Band gap, electron affinity and ionisation energy of films with (100) faces that contain selenium

Below are 7 films with (100) faces that contain selenium. We calculated their band gap, electron affinity and ionisation energy with LDA, using CP2K. Before these calculations, the structures were relaxed with a different method, r2SCAN.

```
crystal           crystal structure    film  band gap (eV)  electron affinity (eV)  ionisation energy (eV)
Zn5SeS4(100)                   Imm2   7.7 Å           2.24                   3.771                    6.01
GaIn3Te2Se2(100)                 C2   4.1 Å           1.30                   4.127                    5.43
Zn2CdSeS2(100)                I-4m2   9.9 Å           1.57                   4.266                    5.84
Cd5Se4S(100)                   Immm   3.9 Å           1.44                   4.289                    5.73
Hg5TeSe4(100)                 I-4m2   4.4 Å           1.06                   4.295                    5.35
ZnCd2Se2S(100)                I-4m2  10.5 Å           1.26                   4.500                    5.76
MnSeO3(100)                    Pnma  12.0 Å           0.93                   4.570                    5.50
```

As a rule, a larger band gap comes with a smaller electron affinity. There may be exceptions. Take Zn2CdSeS2(100) and GaIn3Te2Se2(100). The band gap of Zn2CdSeS2(100) is larger (1.57 eV vs. 1.30 eV), but its electron affinity is larger (4.266 eV vs. 4.127 eV). This goes against the trend. Of the crystals listed, 4 contain sulfur. Their band gap averages 1.63 eV, against 1.10 eV for the others. The band gap is largest for Zn5SeS4(100) (2.24 eV) and smallest for MnSeO3(100) (0.93 eV).